The table lists change in volume per atom and distance to the site's neighbours for 10 point defects in crystals that contain nitrogen. All values were calculated with r2SCAN in VASP 6.6.1.

```
crystal	crystal structure	defect	change in volume (%)	mean distance to neighbours (Å)
Si5SnN8	Pm	6.25% O	1.7	1.6814
Ga5In3N8	P3m1	Mn-doped, cell of 48 atoms	0.2	2.0048
SiN2	Pa-3	Ga-doped, cell of 24 atoms	2.9	2.0081
TiNb7N8	Pmm2	7.14% Ta	0.0	2.1950
Ti3Nb2CN4	C2/m	16.7% Hf	2.3	2.1991
TaNb2N3	Cmcm	H-doped, cell of 24 atoms	-0.2	2.2047
TaMoN2	P3m1	25% C	1.8	2.2220
NbVN2	Pmm2	25% Sb	2.7	2.2978
AlIn7N8	P-42m	14.3% Hg	1.4	2.2982
HfMoN2	P-6m2	Zr-doped, cell of 36 atoms	0.3	2.3334
```

There is no clear link between distance to the site's neighbours and change in volume per atom here.